Table of band gap, ionisation energy and electron affinity for films that contain iodine

We calculated the band gap, ionisation energy and electron affinity of 11 films that contain iodine with PBEsol, using GPAW. The table collects the results. Before these calculations, the structures had been relaxed with PBE.

| crystal | crystal structure | film | band gap (eV) | ionisation energy (eV) | electron affinity (eV) |
|---|---|---|---|---|---|
| AgIO4(110) | I-42m | 14.7 Å | 0.3 | 6.734 | 6.399 |
| KI(001) | – | 11 Å, K at the surface | 3.9 | 5.739 | 1.867 |
| KIO4(001) | I4_1/a | 13.0 Å | 2.6 | 7.766 | 5.160 |
| KNa2I3(001) | – | 11 Å, Na at the surface | 3.3 | 6.134 | 2.799 |
| CsI3(001) | Pnma | 10.5 Å | 1.8 | 5.965 | 4.179 |
| CsInI2(10-10) | P-3m1 | 4.5 Å | 2.3 | 5.132 | 2.831 |
| CsTlI2(10-10) | P-3m1 | 13.5 Å | 2.8 | 5.569 | 2.752 |
| Li4ICl3(10-10) | – | 14 Å, I at the surface | 3.4 | 5.709 | 2.326 |
| Cs2KI3(001) | – | 11 Å, Cs at the surface | 3.8 | 5.033 | 1.190 |
| Rb2KI3(001) | – | 11 Å, Rb at the surface | 3.9 | 5.526 | 1.652 |
| CsRbICl(11-20) | R3m | 7.7 Å | 3.4 | 5.069 | 1.712 |

The electron affinity ranges from 1.190 eV for Cs2KI3(001) up to 6.399 eV for AgIO4(110). Crystals with a larger electron affinity mostly have a smaller band gap. Cs2KI3(001) and KI(001) are one counterexample. The electron affinity of KI(001) (1.867 eV) is larger than that of Cs2KI3(001) (1.190 eV), but the band gap of KI(001) (3.9 eV) is larger than that of Cs2KI3(001) (3.8 eV).